The values in the following table are transverse speed of sound, density and shear modulus for 7 crystals that contain hafnium, all computed with PET-OMat-S in UPET 0.3.1.

```
crystal     structure  transverse speed of sound (km/s)  density (g/cm³)  shear modulus (GPa)
HfSi5SnC5        P3m1                               4.8             5.23               121.84
HfTi5O6           P-6                               4.7             6.54               142.43
HfTi2CrN4        Cmmm                               4.2             8.00               141.38
Hf4Si3Ge         P2/m                               2.0             9.98                40.01
Hf2TaNb2C5       C2/m                               4.0            11.05               179.07
Hf4VN3       P6_3/mmc                               2.6            12.31                82.02
Hf2WC3         I4/mmm                               3.6            13.60               178.37
```

The highest density in the table belongs to Hf2WC3 (13.60 g/cm³), the lowest to HfSi5SnC5 (5.23 g/cm³). In most pairs of crystals, the one with the higher density has the lower transverse speed of sound. Hf2WC3 and Hf4Si3Ge go against this tendency. Hf2WC3 has the higher density (13.60 g/cm³ against 9.98 g/cm³), yet its transverse speed of sound is higher (3.6 km/s against 2.0 km/s).